### Calculated maximum atomic spin moment and gap between filled and empty levels of indium-doped crystals that contain oxygen

The maximum atomic spin moment and gap between filled and empty levels of 8 indium-doped crystals that contain oxygen appear in the table that follows. They come from calculations with r2SCAN, carried out in VASP.

```json
[
  {"crystal": "LaNbSi2O8", "crystal structure": "I-4m2", "defect": "In-doped, cell of 48 atoms", "max. spin moment of an atom (μB)": 0.1, "gap between filled and empty levels (eV)": 0.00},
  {"crystal": "MgTi2O5", "crystal structure": "Cmcm", "defect": "In-doped, cell of 48 atoms", "max. spin moment of an atom (μB)": 0.1, "gap between filled and empty levels (eV)": 0.00},
  {"crystal": "NaTi2BiO6", "crystal structure": "R3", "defect": "In-doped, cell of 40 atoms", "max. spin moment of an atom (μB)": 0.2, "gap between filled and empty levels (eV)": 0.37},
  {"crystal": "GeO2", "crystal structure": "P4_12_12", "defect": "In-doped, cell of 24 atoms", "max. spin moment of an atom (μB)": 0.4, "gap between filled and empty levels (eV)": 1.09},
  {"crystal": "BaCaW2O8", "crystal structure": "I-4", "defect": "In-doped, cell of 48 atoms", "max. spin moment of an atom (μB)": 0.5, "gap between filled and empty levels (eV)": 0.44},
  {"crystal": "SnO2", "crystal structure": "–", "defect": "In-doped, sheet, cell of 36 atoms", "max. spin moment of an atom (μB)": 0.1, "gap between filled and empty levels (eV)": 0.00},
  {"crystal": "LiTaO3", "crystal structure": "R3c", "defect": "In-doped, cell of 40 atoms", "max. spin moment of an atom (μB)": 0.5, "gap between filled and empty levels (eV)": 0.43},
  {"crystal": "MgCdSn2O6", "crystal structure": "R3", "defect": "In-doped, cell of 40 atoms", "max. spin moment of an atom (μB)": 0.1, "gap between filled and empty levels (eV)": 0.00}
]
```

The gap between filled and empty levels and the maximum atomic spin moment broadly rise together: the crystals with a larger gap between filled and empty levels are, for the most part, those with a larger maximum atomic spin moment. Compare In-doped GeO2 with In-doped LiTaO3: In-doped GeO2 has the larger gap between filled and empty levels, 1.09 eV as against 0.43 eV, and yet its maximum atomic spin moment (0.4 μB) is smaller than that of In-doped LiTaO3 (0.5 μB).